Using SevenNet 0.13.0 and SevenNet-0, we calculated the minimum optical phonon frequency, elastic constant C33 and elastic constant C12 for 8 crystals of space group R-3m, and the table shows the results.

```
crystal,min. optical phonon at Γ (cm⁻¹),C33 (GPa),C12 (GPa)
NaCrTe2,84,55.0,19.78
CaLi4CdSi2,-53,92.0,22.38
FePd,100,442.0,40.11
Sr2NF,93,90.7,40.12
ScCuF4,-42,82.0,72.96
Zr3Sn3N8,93,292.2,135.35
Zr3Ge3N8,130,351.6,162.84
Zr3Si3N8,139,435.7,180.89
```

No crystal in the table exceeds the minimum optical phonon frequency of Zr3Si3N8, at 139 cm⁻¹, and none falls below that of CaLi4CdSi2, at −53 cm⁻¹. The minimum optical phonon frequency generally follows the elastic constant C33. Crystals with a higher elastic constant C33 mostly show a higher minimum optical phonon frequency, even if not all of them do. Not every crystal fits. CaLi4CdSi2 has an elastic constant C33 of 92.0 GPa and NaCrTe2 one of 55.0 GPa, so the elastic constant C33 of CaLi4CdSi2 is higher. Yet the minimum optical phonon frequency of CaLi4CdSi2 is lower: −53 cm⁻¹ against 84 cm⁻¹. Some entries in this phonon table carry a minus sign. These are imaginary frequencies, written as negative values, and they tell us that the structure is not stable in this form.